Results for films that contain phosphorus: band gap, electron affinity and ionisation energy

In the table that follows, 15 films that contain phosphorus are listed together with their band gap, electron affinity and ionisation energy. These values were not measured but calculated, with RPBE in GPAW 26.7.0. The crystal structures had been relaxed beforehand with PBEsol.

```
crystal              crystal structure                    film  band gap (eV)  electron affinity (eV)  ionisation energy (eV)
AlGa2Sb2P(11-20)                  P3m1                   6.3 Å            0.2                    4.72                   4.879
Al5As2P3(100)                     Imm2                   7.9 Å            1.3                    4.20                   5.549
Al2Ga4SbAsP4(11-20)                  –  8 Å, As at the surface            1.0                    4.06                   5.100
GaBP2(11-20)                      P3m1                   3.5 Å            1.3                    4.00                   5.320
AlIn2P3(010)                      Imm2                  18.2 Å            1.3                    3.88                   5.224
GaIn2P3(100)                     I-4m2                   8.1 Å            1.3                    3.86                   5.136
Al2Ga4BiSbP4(11-20)                  –  8 Å, Bi at the surface            0.9                    3.83                   4.733
AlInAsP(010)                        Cc                  12.2 Å            1.3                    3.83                   5.118
Ga4Sb2AsP(010)                      Cm                  10.3 Å            0.8                    3.82                   4.577
In3AsP2(11-20)                    P3m1                   8.4 Å            1.2                    3.81                   5.041
GaInSbP(11-20)                     R3m                   8.4 Å            0.9                    3.79                   4.734
GaP(110)                   zinc blende                   3.8 Å            2.0                    3.45                   5.411
AlGa2AsP2(11-20)                  P3m1                   3.9 Å            2.0                    3.44                   5.407
GaIn2As2P(010)                      Cm                   4.2 Å            1.7                    3.42                   5.125
In2SbP(11-20)                     P3m1                   4.4 Å            1.7                    3.28                   4.985
```

The values of the ionisation energy spanned the range between Ga4Sb2AsP(010), with 4.577 eV, and Al5As2P3(100), with 5.549 eV. The band gap and the ionisation energy went largely together: a larger band gap usually came with a higher ionisation energy. This did not hold for GaIn2As2P(010) and Al5As2P3(100). The band gap of GaIn2As2P(010) was larger (1.7 eV against 1.3 eV), while its ionisation energy was lower (5.125 eV against 5.549 eV).